# Tin-doped crystals that contain sulfur: maximum atomic spin moment and gap between filled and empty levels

The table below lists the maximum atomic spin moment and gap between filled and empty levels of 7 tin-doped crystals that contain sulfur, all calculated with PBEsol in VASP 6.6.1.

| crystal | crystal structure | defect | max. spin moment of an atom (μB) | gap between filled and empty levels (eV) |
|---|---|---|---|---|
| LiAlS2 | R3m | Sn-doped, cell of 28 atoms | 0.2 | 0.05 |
| Sb4Te2SeS3 | – | Sn-doped, sheet, cell of 40 atoms | 0.1 | 0.03 |
| Tl3AsS3 | R3m | Sn-doped, +1.6% biaxial strain in the (0001) plane, cell of 28 atoms | 0.2 | 0.08 |
| MnGa2S4 | I-4 | Sn-doped, cell of 35 atoms | 4.2 | 0.48 |
| InBiS3 | – | Sn-doped, sheet, cell of 35 atoms | 0.2 | 0.14 |
| Ga2TeS2 | I4_1md | Sn-doped, cell of 30 atoms | 0.2 | 0.00 |
| MnZnS2 | P3m1 | Sn-doped, cell of 36 atoms | 4.3 | 0.35 |

At the top end of the gap between filled and empty levels range sits Sn-doped MnGa2S4 with 0.48 eV, and at the bottom end sits Sn-doped Ga2TeS2 with 0.00 eV. There is a general tendency for the maximum atomic spin moment to be larger in crystals whose gap between filled and empty levels is larger. Exceptions exist. Take Sn-doped Sb4Te2SeS3: its gap between filled and empty levels, 0.03 eV, is larger than that of Sn-doped Ga2TeS2, 0.00 eV. Yet its maximum atomic spin moment, 0.1 μB, is smaller than that of Sn-doped Ga2TeS2, 0.2 μB.